**Results for crystals that contain arsenic: volumes per atom**

The following values of volumes per atom were obtained from PBEsol+D3 calculations in SIESTA for 8 crystals that contain arsenic. The mean atomic mass is not a result of the calculations, but follows directly from the formula. These calculations say nothing about whether each crystal can be made. Some of them exist only on paper.

```
crystal     structure  mean atomic mass (u)  volume per atom (Å³)
NaAsF6          Fm-3m                 26.49                16.762
Ga4AsP3         P-43m                 55.84                20.724
Ga2AsP          P-4m2                 61.34                21.363
Al2InAsP2       I-4m2                 50.94                22.818
Ga3AlAs4        I-42m                 66.98                22.835
Al6SbAs3P2         Cm                 47.53                22.998
As2Te2Se         R-3m                 96.80                25.703
In3SbAsP         Imm2                 95.35                29.073
```

The volume per atom ranges from 16.762 Å³ for NaAsF6 to 29.073 Å³ for In3SbAsP. The table shows a tendency for the volume per atom to be larger in crystals whose mean atomic mass is higher. One exception concerns Ga2AsP and Al6SbAs3P2. The mean atomic mass is higher for Ga2AsP (61.34 u) than for Al6SbAs3P2 (47.53 u), while the volume per atom of Ga2AsP, at 21.363 Å³, is smaller than that of Al6SbAs3P2, at 22.998 Å³.